For 14 crystals of space group Pm that contain oxygen, the band gaps were calculated with LDA using GPAW, and the results are collected in the table. Structural relaxation had been carried out earlier with PBE, and the relaxed structures were used as given. The mean atomic mass in the table was not a result of the calculations but followed from the formula of each crystal.

| crystal | band gap (eV) | mean atomic mass (u) |
|---|---|---|
| ZrHf2Pb3O9 | 2.514 | 81 |
| ZrTi2Pb3O9 | 2.096 | 64 |
| Ta3NbO10 | 1.704 | 57 |
| Al2In2CdHgO8 | 0.366 | 52 |
| Hf4Te3SO20 | 1.474 | 52 |
| HfMoO5 | 0.535 | 51 |
| Hf4TeS3O20 | 1.672 | 45 |
| MgCdGe2O4 | 1.881 | 43 |
| AlGaIn2O6 | 1.417 | 42 |
| Cd2SeSO8 | 2.074 | 39 |
| Al3BiO6 | 0.242 | 39 |
| MgZnGe2O4 | 2.067 | 37 |
| Al3InO6 | 1.530 | 29 |
| YAl3O6 | 3.338 | 27 |

YAl3O6 gave the largest band gap of all the crystals listed (3.338 eV), and Al3BiO6 gave the smallest band gap (0.242 eV). Comparing the mean atomic mass with the band gap gave no clear pattern for the crystals in the table. The band gaps came from LDA, which usually gives values below those measured. Whether all of these crystals can be made was not settled by these calculations. Some of them exist only on paper.